## Effective electron mass, mean nearest-neighbour distance and minimum direct gap for a set of crystals that contain germanium

Calculations with PBEsol in VASP give the effective electron mass, mean nearest-neighbour distance and minimum direct gap of the 9 crystals that contain germanium listed here.

| crystal | structure | electron mass (mₑ) | mean nearest-neighbour distance (Å) | minimum direct gap (eV) |
|---|---|---|---|---|
| InGe3H3O6 | R3m | 1.359 | 1.4184 | 2.4 |
| ZrSi2GeO8 | C2 | 0.665 | 1.6652 | 4.6 |
| GeO2 | P3_121 | 0.403 | 1.7519 | 3.4 |
| SiGe2SnO8 | Imm2 | 0.254 | 1.8491 | 1.7 |
| HfSiGePbO8 | Imm2 | 0.219 | 1.8732 | 0.7 |
| Zr2SiGeO8 | Pmmm | 0.380 | 1.9235 | 1.4 |
| GeSnPb2S6 | Amm2 | 0.206 | 2.3904 | 1.2 |
| Cs2Ge2I3Br3 | Cm | 0.109 | 2.9261 | 0.5 |
| Ba3GeSe4 | Pm-3m | 0.180 | 3.2038 | 1.3 |

The mean nearest-neighbour distance ranges from 1.4184 Å for InGe3H3O6 to 3.2038 Å for Ba3GeSe4. There is a tendency for the effective electron mass to be smaller where the mean nearest-neighbour distance is larger. One counterexample is Zr2SiGeO8, whose mean nearest-neighbour distance of 1.9235 Å is larger than that of SiGe2SnO8 (1.8491 Å), although its effective electron mass, 0.380 mₑ, is larger than the 0.254 mₑ of SiGe2SnO8.

Whether every one of these crystals can actually be made is not something these calculations reveal. Some are known only on paper.